**Crystals of four elements compared by Poisson's ratio, shear modulus and volume per atom**

Calculations with LDA in VASP 6.6.1 supplied the Poisson's ratio, shear modulus and volume per atom shown for the 8 crystals of four elements in this table.

```
crystal    structure  Poisson's ratio  shear modulus (GPa)  volume per atom (Å³)
CaNbSO2       P4/mmm             0.33                57.60                  15.2
NaTaSO2       P4/mmm             0.26                90.53                  14.9
AlBSbN           R3m             0.29                60.03                  14.2
TaMnAlIr       F-43m             0.29               130.24                  13.7
SrHf2PbO6      Fm-3m             0.27               103.17                  13.5
LiHf2BiO6      Fm-3m             0.30                86.75                  13.1
FeCoNiPt        P4mm             0.30               118.34                  11.6
HfTi2CN2       P-3m1             0.22               195.69                  10.1
```

Of the crystals in the table, CaNbSO2 has the largest volume per atom, at 15.2 Å³, and HfTi2CN2 has the smallest, at 10.1 Å³. On the whole, the volume per atom runs against the shear modulus. Where the shear modulus is higher, the volume per atom is usually smaller. Not every pair follows it, however. For TaMnAlIr the shear modulus is 130.24 GPa and for LiHf2BiO6 it is 86.75 GPa, so TaMnAlIr has the higher shear modulus, but its volume per atom of 13.7 Å³ is larger than the 13.1 Å³ found for LiHf2BiO6. Separating out the 4 crystals that contain oxygen gives a mean volume per atom of 14.2 Å³ for that group and 12.4 Å³ for the remainder.

LDA generally yields volumes a little below the measured ones, and correspondingly densities a little above them.